**Crystals that contain aluminium, calculated density and volume per atom**

This table gives 14 crystals that contain aluminium with their density and volume per atom, calculated in VASP with PBEsol. The mean atomic mass column comes from the formula, not from the calculations.

```
crystal      structure  density (g/cm³)  mean atomic mass (u)  volume per atom (Å³)
Al2Pt9Ge         P-3m1             17.8                   157                  14.7
Al2Ga3InSb6       P31m              5.2                    92                  29.8
Nb2Al3Ir      P6_3/mmc              8.3                    76                  15.3
NbAl3Mo4        P4/mmm              7.5                    70                  15.5
AlAg             P2_13              6.8                    67                  16.4
Al2In2As3N        P3m1              4.9                    65                  22.0
Al5Ni2IrRu2       P4mm              8.5                    65                  12.7
Zr2Al3Ga3        I-4m2              5.9                    59                  16.8
AlGaHgO4           R3m              7.5                    52                  11.4
Ti3Al11W2         P4mm              5.5                    51                  15.2
NbAl2         fluorite              4.1                    49                  19.8
Al4CuRh           Cmmm              4.7                    46                  16.3
Ti3Al           I4/mmm              4.4                    43                  16.2
ScAlN2            P2/m              4.2                    25                   9.8
```

On the whole, mean atomic mass follows density: the higher the density, the higher the mean atomic mass, with exceptions. Compare Al5Ni2IrRu2 and Al2Ga3InSb6. Al5Ni2IrRu2 has a higher density (8.5 g/cm³ vs 5.2 g/cm³), but its mean atomic mass is lower: 65 u vs 92 u. The volume per atom is 29.8 Å³ for Al2Ga3InSb6 and 12.7 Å³ for Al5Ni2IrRu2. This outweighs the heavier atoms of Al2Ga3InSb6, so Al2Ga3InSb6 is the less dense of the two. Density spans from 4.1 g/cm³ for NbAl2 to 17.8 g/cm³ for Al2Pt9Ge.